# Maximum zone-centre phonon frequency without LO shift, Poisson's ratio, volume per atom and Debye temperature across crystals of four elements

Below are 13 crystals of four elements with their maximum zone-centre phonon frequency without LO shift, Poisson's ratio, volume per atom and Debye temperature, all computed at the MACE-MPA-0+D3(BJ) level using MACE.

| crystal | max. phonon at Γ, no LO shift (cm⁻¹) | Poisson's ratio | volume per atom (Å³) | elastic Debye temperature (K) |
|---|---|---|---|---|
| In5Sb2As2P (Imm2) | 315 | 0.3393 | 30.2 | 196.4 |
| ZnCd4TeSe4 (R3m) | 213 | 0.3741 | 28.8 | 163.4 |
| As4Te4SeS (P2/m) | 218 | 0.3510 | 26.5 | 134.0 |
| In3AsPN (Cm) | 479 | 0.3452 | 22.4 | 254.1 |
| NaTeHO4 (P2_1/c) | 2595 | 0.2116 | 13.8 | 241.0 |
| KScSn2O6 (Amm2) | 762 | 0.2821 | 13.6 | 493.1 |
| ZnCdSnO4 (Pmma) | 652 | 0.3476 | 13.1 | 378.5 |
| LaScSi2O7 (C2) | 949 | 0.3110 | 12.8 | 535.7 |
| MgZn4CdO6 (Cm) | 573 | 0.3713 | 12.8 | 364.9 |
| YScIn2N4 (C2/m) | 514 | 0.2512 | 12.7 | 522.4 |
| Li2TaNbO6 (Pmm2) | 863 | 0.2904 | 12.7 | 482.6 |
| ZnCdSiO4 (Pmma) | 875 | 0.3431 | 11.2 | 469.2 |
| Al2GaInO6 (R3) | 693 | 0.2794 | 9.8 | 664.5 |

Crystals with a higher Debye temperature tend to have a smaller volume per atom. LaScSi2O7 runs against this trend: its Debye temperature is higher than that of ZnCdSiO4 (535.7 K against 469.2 K), yet its volume per atom, at 12.8 Å³, is larger than the 11.2 Å³ of ZnCdSiO4. The 3 crystals that contain arsenic have a mean volume per atom of 26.4 Å³, the others 14.1 Å³. Of all entries, In5Sb2As2P has the largest volume per atom, at 30.2 Å³, and Al2GaInO6 the smallest, at 9.8 Å³.